**Films with (100) faces: band gap, electron affinity and ionisation energy**

The band gap, electron affinity and ionisation energy of 9 films with (100) faces were calculated with r2SCAN+rVV10. The program was VASP 6.6.1. The results are in the table. All structures were first relaxed. This was done with r2SCAN.

| crystal | crystal structure | film | band gap (eV) | electron affinity (eV) | ionisation energy (eV) |
|---|---|---|---|---|---|
| SiC(100) | Pmma | 9.0 Å | 0.3 | 4.153 | 4.47 |
| SnPb2Se3(100) | Immm | 8.5 Å | 1.1 | 3.522 | 4.65 |
| Sn4PbSe5(100) | I4/mmm | 8.5 Å | 1.0 | 3.686 | 4.65 |
| Bi2O3(100) | P2_1/c | 10.8 Å | 2.8 | 1.890 | 4.68 |
| Ga2AsN(100) | Pmn2_1 | 7.1 Å | 1.5 | 3.953 | 5.50 |
| AlInAsP(100) | Pmn2_1 | 6.1 Å | 1.0 | 4.694 | 5.65 |
| FeHO2(100) | Pmn2_1 | 8.3 Å | 0.6 | 5.288 | 5.89 |
| ZrO2(100) | P4_2/nmc | 3.6 Å | 4.0 | 2.408 | 6.44 |
| SiO2(100) | I4_1/amd | 5.3 Å | 4.8 | 2.308 | 7.13 |

The electron affinity ranges from 1.890 eV for Bi2O3(100) to 5.288 eV for FeHO2(100). There is a trend. A larger electron affinity tends to go with a smaller band gap. The trend fails for Ga2AsN(100) and SnPb2Se3(100). Their electron affinity values are 3.953 eV and 3.522 eV. Their band gap values are 1.5 eV and 1.1 eV. The band gap of Ga2AsN(100) is larger, although its electron affinity is larger.